**Mean nearest-neighbour distance and density of crystals of three elements**

For 8 crystals of three elements, the table gives mean nearest-neighbour distance and density as calculated with r2SCAN+D3(BJ) in GPAW 26.7.0. Unlike the other columns, the mean atomic mass comes from the formula alone.

\begin{tabular}{lrrrr}
\hline
crystal & structure & mean nearest-neighbour distance (Å) & mean atomic mass (u) & density (g/cm³) \\
\hline
NbBiTe4 & P2\_1/m & 2.86 & 135.4 & 7.53 \\
AuBiF4 & Cmmm & 2.29 & 80.3 & 7.08 \\
TiPtSe4 & P2/m & 2.53 & 93.1 & 7.08 \\
BeCd2Se3 & P3m1 & 2.43 & 78.5 & 5.35 \\
LiGaC & half-Heusler & 2.15 & 29.6 & 4.84 \\
BaAl2C2 & P-3m1 & 2.28 & 43.1 & 4.69 \\
TiMoS4 & R3m & 2.41 & 45.3 & 4.12 \\
LiPSe2 & C2/m & 2.38 & 49.0 & 3.90 \\
\hline
\end{tabular}

As a rule, where the mean atomic mass is higher, the mean nearest-neighbour distance is larger too. Against this tendency, AuBiF4 has a higher mean atomic mass than TiMoS4 (80.3 u against 45.3 u) and yet a smaller mean nearest-neighbour distance (2.29 Å against 2.41 Å). The largest mean nearest-neighbour distance in the table belongs to NbBiTe4, 2.86 Å, the smallest to LiGaC, 2.15 Å.